Calculated mean nearest-neighbour distance and surface energy of films that contain molybdenum

The table lists the mean nearest-neighbour distance and surface energy of 9 films that contain molybdenum, all calculated with PET-MAD-S 1.6 in UPET.

| crystal | crystal structure | film | mean nearest-neighbour distance (Å) | surface energy (J/m²) |
|---|---|---|---|---|
| WMoB4(11-20) | R3m | 4.5 Å | 1.8885 | 3.05 |
| MoC(110) | zinc blende | 14.8 Å | 1.9998 | 1.56 |
| WMo3C4(100) | Imm2 | 7.2 Å | 2.1028 | 3.60 |
| VMoGe4(100) | P2_1/m | 6.3 Å | 2.5505 | 1.75 |
| NbMo3(0001) | R-3m | 5.5 Å | 2.5543 | 3.04 |
| MoGe(10-10) | P6/mmm | 15.6 Å | 2.6144 | 2.23 |
| AlMo3(010) | Immm | 8.8 Å | 2.6275 | 2.74 |
| W2Mo(100) | Cmmm | 9.0 Å | 2.6637 | 3.36 |
| ZrHf2MoPb2(001) | Immm | 7.6 Å | 2.9600 | 0.75 |

At the top of the range in surface energy stands WMo3C4(100) with 3.60 J/m². At the bottom stands ZrHf2MoPb2(001) with 0.75 J/m². The surface energy varies from crystal to crystal without any evident link to the mean nearest-neighbour distance.

VMoGe4(100) and NbMo3(0001) have nearly the same mean nearest-neighbour distance, 2.5505 Å and 2.5543 Å, but their surface energy differs clearly: 1.75 J/m² against 3.04 J/m². Of the crystals in the table, 3 contain tungsten. Their mean surface energy is 3.34 J/m², against 2.01 J/m² for the remainder.